Table of ionisation energy, electron affinity and band gap: films that contain gallium

Here we compare 17 films that contain gallium by their ionisation energy, electron affinity and band gap. The values are not measured but calculated, with PBEsol+D3(BJ) in GPAW. Before these calculations, the structures were relaxed with PBEsol.

```
crystal	crystal structure	film	ionisation energy (eV)	electron affinity (eV)	band gap (eV)
AlGaPN(11-20)	P3m1	3.5 Å	5.678	3.2	2.5
Ga3As2N(11-20)	P3m1	3.7 Å	5.568	3.5	2.1
LiGaO2(001)	P4_12_12	9.6 Å	6.386	3.7	2.7
GaCuSO(11-20)	P3m1	3.5 Å	5.216	3.7	1.5
Ga2SbAs(11-20)	–	8 Å, As at the surface	4.657	3.9	0.8
GaSb(10-10)	wurtzite	11.2 Å	4.389	3.9	0.5
AlGaSbP(11-20)	P3m1	12.3 Å	4.756	4.1	0.7
AlGa2SbAs2(010)	Imm2	8.3 Å	4.808	4.1	0.7
Ga2InAsP2(010)	Imm2	8.0 Å	4.973	4.2	0.8
AlGaSbAs(11-20)	R3m	12.6 Å	4.842	4.2	0.6
AlGa3O6(100)	–	12 Å, Al at the surface	6.805	4.2	2.6
GaInP2(11-20)	P3m1	6.0 Å	5.503	4.4	1.1
Ga3Sb2P(10-10)	–	11 Å, P at the surface	4.914	4.5	0.4
AlGaO3(11-20)	R3c	7.3 Å	7.090	4.8	2.3
Ga2O3(100)	–	12 Å, Ga at the surface	7.079	4.9	2.2
Al2GaAsP2(010)	Imm2	5.9 Å	5.269	5.1	0.2
GaInO3(10-10)	P6_3/mmc	8.6 Å	6.218	5.1	1.1
```

There is a tendency for ionisation energy and band gap to go together: a higher ionisation energy generally comes with a larger band gap. The tendency has exceptions. One is Al2GaAsP2(010), which has a higher ionisation energy than Ga2SbAs(11-20) (5.269 eV against 4.657 eV) but a band gap of 0.2 eV, smaller than the 0.8 eV of Ga2SbAs(11-20). Although GaCuSO(11-20) and Al2GaAsP2(010) are almost alike in ionisation energy (5.216 eV against 5.269 eV), they are clearly apart in band gap, with 1.5 eV and 0.2 eV.